### Table of maximum atomic spin moment and maximum gap near the Fermi level for point defects in crystals that contain chlorine

The maximum atomic spin moment and maximum gap near the Fermi level given here for 7 point defects in crystals that contain chlorine were calculated, with PBE0@PBE as the method and GPAW 26.7.0 as the code. The geometries used here come from an earlier relaxation with r2SCAN.

```
crystal   crystal structure                        defect  max. spin moment of an atom (μB)  max. gap near the Fermi level (eV)
BaClF                P4/nmm  Cl vacancy, cell of 23 atoms                               0.0                                5.20
CaCl2                  Pnnm  Cl vacancy, cell of 23 atoms                               0.0                                4.56
CsClO3               P2_1/m                        25% Se                               0.1                                4.86
KNa4Cl5                R-3m    Cd-doped, cell of 30 atoms                               0.3                                3.80
Cs2TeCl6              Fm-3m  Cl vacancy, cell of 35 atoms                               0.3                                2.28
K2PtCl4              P4/mmm    Sb-doped, cell of 28 atoms                               0.3                                2.38
PbClF                P4/nmm    Se-doped, cell of 24 atoms                               0.3                                2.26
```

In most cases, the crystal with the larger maximum gap near the Fermi level has the smaller maximum atomic spin moment. Against the tendency, the maximum atomic spin moment of CsClO3 with 25% Se is larger than that of the Cl vacancy in CaCl2 (0.1 μB against 0.0 μB), even though CsClO3 with 25% Se has the larger maximum gap near the Fermi level (4.86 eV against 4.56 eV). The largest maximum gap near the Fermi level belongs to the Cl vacancy in BaClF, at 5.20 eV. The smallest belongs to Se-doped PbClF, at 2.26 eV.